The Young's modulus, elastic constant C44, maximum zone-centre phonon frequency without LO shift and Poisson's ratio in the following table are calculated values. They were obtained with PET-OMat-S in UPET for 11 crystals that contain magnesium.

| crystal | structure | Young's modulus (GPa) | C44 (GPa) | max. phonon at Γ, no LO shift (cm⁻¹) | Poisson's ratio |
|---|---|---|---|---|---|
| Mg2CdBi2 | P-3m1 | 14.77 | 12 | 187 | 0.43 |
| MgZnSn | half-Heusler | 37.37 | 20 | 177 | 0.35 |
| Mg2HgTe2S | P3m1 | 38.31 | 14 | 332 | 0.33 |
| LiMgHgPd | F-43m | 40.14 | 41 | 322 | 0.40 |
| Mg3Cd3SeS5 | P3m1 | 47.86 | 16 | 365 | 0.35 |
| MgSnTe2 | R-3m | 59.14 | 29 | 190 | 0.27 |
| MgSiAs2 | I-42d | 74.53 | 42 | 377 | 0.28 |
| MgCdSnS3 | P3m1 | 76.42 | 30 | 277 | 0.30 |
| Mg4SiGeO8 | P3m1 | 146.00 | 68 | 912 | 0.27 |
| Mg2Re2O7 | Fd-3m | 181.96 | 70 | 738 | 0.30 |
| MgVN2 | P6_3/mmc | 344.04 | 111 | 737 | 0.24 |

Of all crystals in the table, MgVN2 has the highest Young's modulus (344.04 GPa), and Mg2CdBi2 has the lowest Young's modulus (14.77 GPa). The elastic constant C44 and the Young's modulus tend to move together in this table, although not every pair of crystals follows the pattern. LiMgHgPd and MgSnTe2 go against this tendency. The elastic constant C44 is 41 GPa for LiMgHgPd and 29 GPa for MgSnTe2, so it is higher for LiMgHgPd, but the Young's modulus of LiMgHgPd is lower: 40.14 GPa compared with 59.14 GPa.